Computed effective electron mass, formation energy and effective hole mass for crystals of space group Pmm2

For 6 crystals of space group Pmm2, the table lists the effective electron mass, formation energy and effective hole mass as computed with PBE. I ran all calculations in VASP.

```
crystal      electron mass (mₑ)  formation energy (eV/atom)  hole mass (mₑ)
MgCd2SnO4                  0.63                     −1.4346            2.68
Si3SnO8                    0.33                     −2.2316            1.42
Ba2Ti2SO5                  0.59                     −2.7081            1.04
Al5GaSb5As                 0.08                     −0.2036            0.26
ZnCd2TeSeS                 0.07                     −0.5602            0.17
Al3InSb2As2                0.06                     −0.2491            0.12
```

- As a rule, though not without exceptions, the crystals with a higher formation energy are those whose effective electron mass is smaller.
- Compare MgCd2SnO4 and Si3SnO8. The formation energy of MgCd2SnO4 is higher (−1.4346 eV/atom against −2.2316 eV/atom), but its effective electron mass is larger (0.63 mₑ against 0.33 mₑ), contrary to the tendency.
- The 3 crystals that contain oxygen have a mean formation energy of −2.1248 eV/atom, against −0.3376 eV/atom for the rest.

Calculations of this type leave open whether each crystal can be made. Several of them are known only on paper.